The electron affinity, band gap and ionisation energy shown for the following 6 films with (110) faces were obtained by calculation, with HSE06@PBE as the method and GPAW as the code. The structures used here come from an earlier relaxation with PBEsol.

| crystal | crystal structure | film | electron affinity (eV) | band gap (eV) | ionisation energy (eV) |
|---|---|---|---|---|---|
| LiAsSe2(110) | C2/m | 16.2 Å | 4.8 | 0.491 | 5.3 |
| GaAlP2(110) | I-42d | 7.7 Å | 4.0 | 2.007 | 6.0 |
| SiGe(110) | zinc blende | 21.5 Å, H-capped | 3.4 | 1.358 | 4.8 |
| LiAgTe(110) | half-Heusler | 4.6 Å | 2.6 | 2.251 | 4.9 |
| NaLaS2(110) | I4_1/amd | 8.1 Å | 1.7 | 3.620 | 5.3 |
| NaF(110) | rock salt | 9.8 Å | 1.1 | 6.962 | 8.1 |

In most cases, a crystal whose electron affinity is larger has a smaller band gap. Compare GaAlP2(110) with SiGe(110): the electron affinity is 4.0 eV for GaAlP2(110) and 3.4 eV for SiGe(110), so GaAlP2(110) has the larger electron affinity. Its band gap, however, is larger, 2.007 eV against 1.358 eV.